The table lists 6 films that contain cadmium with their work function and density of states near the Fermi level. We calculated these values with PBEsol, using VASP.

| crystal | crystal structure | film | work function (eV) | DOS within 0.2 eV of the Fermi level (states/eV per atom) |
|---|---|---|---|---|
| La2ZnCd(110) | – | 11 Å, Zn at the surface | 3.1 | 1.038 |
| NaScCdHg(110) | P4mm | 7.4 Å | 3.3 | 0.996 |
| TiCd(100) | P4/nmm | 5.7 Å | 3.7 | 1.222 |
| Sc2CdAgGe2(10-10) | – | 8 Å, Cd at the surface | 4.3 | 0.716 |
| CdSnAs2(11-20) | R-3m | 7.9 Å | 4.7 | 0.448 |
| CdCuSe2(11-20) | R3m | 8.0 Å | 5.5 | 0.582 |

A higher density of states near the Fermi level usually goes with a smaller work function in this set. The trend does not hold for TiCd(100) and La2ZnCd(110). TiCd(100) has a density of states near the Fermi level of 1.222 states/eV per atom, which is higher than the 1.038 states/eV per atom of La2ZnCd(110). Its work function of 3.7 eV is still larger than the 3.1 eV of La2ZnCd(110). CdCuSe2(11-20) has the largest work function in the table, at 5.5 eV. La2ZnCd(110) has the smallest, at 3.1 eV.